# Transverse speed of sound, elastic constant C13 and lattice parameter a for crystals of space group R-3m that contain sulfur

Here we look at 12 crystals of space group R-3m that contain sulfur. For each one, the table gives the transverse speed of sound, elastic constant C13 and lattice parameter a, calculated with PBEsol using Quantum ESPRESSO.

\begin{tabular}{lrrr}
\hline
crystal & transverse speed of sound (km/s) & C13 (GPa) & a (Å) \\
\hline
AuIrS2 & 1.970 & 108.62 & 3.5591 \\
InAuS2 & 1.482 & 57.23 & 3.8619 \\
Ge2SeS & 3.124 & 46.04 & 3.8553 \\
KAsS2 & 3.096 & 29.96 & 3.7787 \\
RbScS2 & 3.073 & 29.31 & 3.8049 \\
NaScS2 & 3.613 & 29.10 & 3.7215 \\
LiScS2 & 3.786 & 27.45 & 3.6465 \\
RbBiS2 & 2.110 & 27.45 & 4.1215 \\
KInS2 & 2.588 & 27.32 & 3.8779 \\
KBiS2 & 2.244 & 26.42 & 4.0910 \\
NaBiS2 & 2.238 & 26.03 & 4.0147 \\
KLaS2 & 2.594 & 23.56 & 4.2398 \\
\hline
\end{tabular}

The elastic constant C13 runs from 23.56 GPa for KLaS2 up to 108.62 GPa for AuIrS2. As a general tendency, the lattice parameter a is smaller where the elastic constant C13 is higher. Here is one case that does not fit: the elastic constant C13 is 57.23 GPa for InAuS2 and 27.45 GPa for LiScS2, while the lattice parameter a is 3.8619 Å for InAuS2 and 3.6465 Å for LiScS2, so InAuS2 has the larger lattice parameter a of the two. Here is one more case that breaks the pattern. The elastic constant C13 is higher for Ge2SeS (46.04 GPa) than for NaScS2 (29.10 GPa), yet the lattice parameter a of Ge2SeS, 3.8553 Å, is larger than the 3.7215 Å found for NaScS2. In the series NaBiS2 26.03 GPa, KBiS2 26.42 GPa, RbBiS2 27.45 GPa, one element moves down its group step by step, and the elastic constant C13 increases with each step.